**Films with (010) faces: band gap, electron affinity and ionisation energy**

We calculate the band gap, electron affinity and ionisation energy of 6 films with (010) faces with LDA, using VASP, and collect the results in the table below.

```
crystal          crystal structure    film  band gap (eV)  electron affinity (eV)  ionisation energy (eV)
TiO2(010)                     Pnma   5.5 Å            3.5                   4.640                   8.156
ZrHfO4(010)                     Pc  15.0 Å            3.5                   3.892                   7.401
La2S3(010)                    Pnma   6.1 Å            1.7                   3.474                   5.188
TiSiO4(010)                   Cmmm  15.6 Å            0.8                   7.019                   7.820
Al4InSbAs4(010)               Imm2   8.2 Å            0.8                   4.413                   5.188
Ge5Te4S(010)                    Cm   4.1 Å            0.5                   4.247                   4.708
```

Crystals that contain oxygen, 3 in number, reach a mean band gap of 2.6 eV, while the others reach 1.0 eV. The band gap and the ionisation energy follow a common tendency, with a larger band gap generally going with a higher ionisation energy. The tendency does not hold for La2S3(010) and TiSiO4(010). With a band gap of 1.7 eV, La2S3(010) exceeds TiSiO4(010) (0.8 eV) in this respect, but its ionisation energy of 5.188 eV is lower than that of TiSiO4(010), which is 7.820 eV.